Crystals that contain zinc, calculated mean nearest-neighbour distance and lattice thermal conductivity at 300 K

This table holds calculated mean nearest-neighbour distance and lattice thermal conductivity at 300 K for 10 crystals that contain zinc. The calculations used PET-OMAD-S+D3(BJ) and were run in UPET. The atomic mass column is taken from the formula. It was not calculated.

| crystal | structure | mean nearest-neighbour distance (Å) | lattice thermal conductivity at 300 K (W/(m K)) | mean atomic mass (u) |
|---|---|---|---|---|
| Zn3SeS2 | P3m1 | 2.3138 | 18.5 | 57 |
| ZnTe | wurtzite | 2.5963 | 17.4 | 96 |
| ZnS | zinc blende | 2.2979 | 45.6 | 49 |
| ZnO | wurtzite | 1.9587 | 42.5 | 41 |
| ZnBeS2 | Pmc2_1 | 2.1346 | 25.2 | 35 |
| CaZn2As2 | P-3m1 | 2.5630 | 5.3 | 64 |
| LiZnN | half-Heusler | 2.0758 | 18.7 | 29 |
| MgZnHgS3 | P3m1 | 2.3743 | 1.7 | 64 |
| MgZn5Te6 | Pmm2 | 2.6097 | 9.8 | 93 |
| MgZnTe2 | P6_3mc | 2.6381 | 6.2 | 86 |

In most cases, the crystal with the higher lattice thermal conductivity at 300 K has the smaller mean nearest-neighbour distance. MgZn5Te6 and MgZnHgS3 go against this tendency. MgZn5Te6 has the higher lattice thermal conductivity at 300 K of the two (9.8 W/(m K) against 1.7 W/(m K)). Yet its mean nearest-neighbour distance is larger: 2.6097 Å against 2.3743 Å. ZnS is another exception. It has the higher lattice thermal conductivity at 300 K (45.6 W/(m K) against 18.7 W/(m K) for LiZnN), but its mean nearest-neighbour distance is larger: 2.2979 Å against 2.0758 Å.